Calculations with Quantum ESPRESSO 7.5 at the PBEsol level have now been completed for 13 films with (010) faces that contain sulfur, and the table gives their density of states near the Fermi level, work function and surface energy.

| crystal | crystal structure | film | DOS within 0.2 eV of the Fermi level (states/eV per atom) | work function (eV) | surface energy (J/m²) |
|---|---|---|---|---|---|
| TiVS2(010) | Pmc2_1 | 5.8 Å | 0.889 | 3.02 | 1.89 |
| Nb2SnS(010) | Imm2 | 7.1 Å | 0.985 | 4.30 | 1.83 |
| Nb2GeS(010) | Imm2 | 6.9 Å | 0.494 | 4.52 | 2.43 |
| V2SbTeS(010) | P2_1/m | 11.6 Å | 0.774 | 4.57 | 1.07 |
| TaNbCS(010) | Imm2 | 7.9 Å | 0.601 | 4.60 | 2.65 |
| Pt2TeS(010) | P2_1/m | 7.5 Å | 0.432 | 4.79 | 1.02 |
| Cu2GeSe2S(010) | Imm2 | 11.5 Å | 0.190 | 4.88 | 0.31 |
| AgS(010) | C2/c | 6.4 Å | 0.909 | 4.93 | 0.83 |
| Pt3TeSe4S(010) | Cm | 7.6 Å | 0.508 | 5.01 | 1.04 |
| CuAsS(010) | Pnma | 7.5 Å | 0.297 | 5.05 | 0.51 |
| Pt2Se3S(010) | Cm | 7.4 Å | 0.605 | 5.31 | 1.20 |
| NbVS4(010) | Cmmm | 12.4 Å | 0.679 | 5.36 | 0.40 |
| RhWS2O2(010) | Cmmm | 12.0 Å | 0.655 | 5.59 | 0.74 |

Looking across the table, surface energy tends to fall as work function rises, although the trend is not strict. Against this trend, Pt2Se3S(010) has a larger work function than Cu2GeSe2S(010) (5.31 eV and 4.88 eV), but its surface energy of 1.20 J/m² is higher than the 0.31 J/m² of Cu2GeSe2S(010).